**Table: density, Young's modulus and mean nearest-neighbour distance for crystals of space group Pm**

Below are 19 crystals of space group Pm with their density, Young's modulus and mean nearest-neighbour distance, as calculated in SevenNet 0.13.0 with SevenNet-l3i5+D3(BJ). The mean atomic mass is not a calculated result. It follows directly from the formula.

```
crystal,mean atomic mass (u),density (g/cm³),Young's modulus (GPa),mean nearest-neighbour distance (Å)
In8Te3Se3S2,100,5.3,27.00,2.68
In4Se3S,91,5.2,32.23,2.61
GaInSeS,74,4.8,33.61,2.48
ZrHfSeS5,64,5.1,36.08,2.38
Ba2SrPbI2Cl2F4,81,5.3,36.32,2.80
Ga4Se3S,68,4.8,39.42,2.42
LuNbS6,58,4.9,45.50,2.32
WMo3Te2Se4S2,92,7.5,46.39,2.51
Bi4SeS5,108,7.0,46.59,2.78
WMo3Te2Se6,100,7.9,46.97,2.56
W3MoTe2Se6,115,9.0,48.91,2.57
PtSnSe2S2,89,7.0,56.10,2.49
BaSrTe2O6,58,5.5,56.49,2.06
La3YO6,60,6.4,73.39,2.35
Lu3YO6,71,9.3,127.79,2.21
ScGaInN3,45,5.4,138.00,2.03
Gd3YSc4O12,47,6.2,196.47,2.13
Mg4ZnCdO6,31,5.1,208.67,2.12
Si2GeSnO8,31,5.6,356.00,1.84
```

The highest Young's modulus in the table belongs to Si2GeSnO8 (356.00 GPa), the lowest Young's modulus to In8Te3Se3S2 (27.00 GPa). There is a rough trend that the mean nearest-neighbour distance is smaller where the Young's modulus is higher.

Bi4SeS5 and GaInSeS go the other way. Although the Young's modulus of Bi4SeS5 (46.59 GPa) is higher than that of GaInSeS (33.61 GPa), the mean nearest-neighbour distance of Bi4SeS5 (2.78 Å) is larger than that of GaInSeS (2.48 Å). Looking at the 6 crystals that contain oxygen, their Young's modulus averages 169.80 GPa. The other crystals average 48.70 GPa.